### Formation energy and minimum direct gap of crystals that contain nitrogen

For each of 12 crystals that contain nitrogen the table gives formation energy and minimum direct gap from PBEsol calculations run in VASP 6.6.1.

```
crystal             formation energy (eV/atom)  minimum direct gap (eV)
Y2Sc5InN8 (P4/mmm)                     −1.6877                      0.1
Ca3AsN (Pnma)                          −1.1688                      0.8
Sc3In5N8 (Cmm2)                        −0.6536                      0.9
Ga3InN4 (Cm)                           −0.4270                      1.0
Mg3Zn3Ga4N8 (C2)                       −0.3718                      1.1
YInN2 (Pm)                             −0.8806                      1.1
YScIn2N4 (Pm)                          −0.8939                      1.2
NaAsBrN (R3m)                          −0.2444                      1.7
Hf3SiGe2N8 (Pm)                        −0.9956                      2.1
AlInC3N6 (R3c)                         −0.2557                      2.4
Al4CN2O (I-42m)                        −1.3776                      2.4
Al5GaN6 (Pm)                           −1.3502                      3.1
```

A plot of minimum direct gap against formation energy for these crystals would show scatter rather than a trend.

Calculations of this kind do not show whether all of these crystals can be made. Some exist only on paper.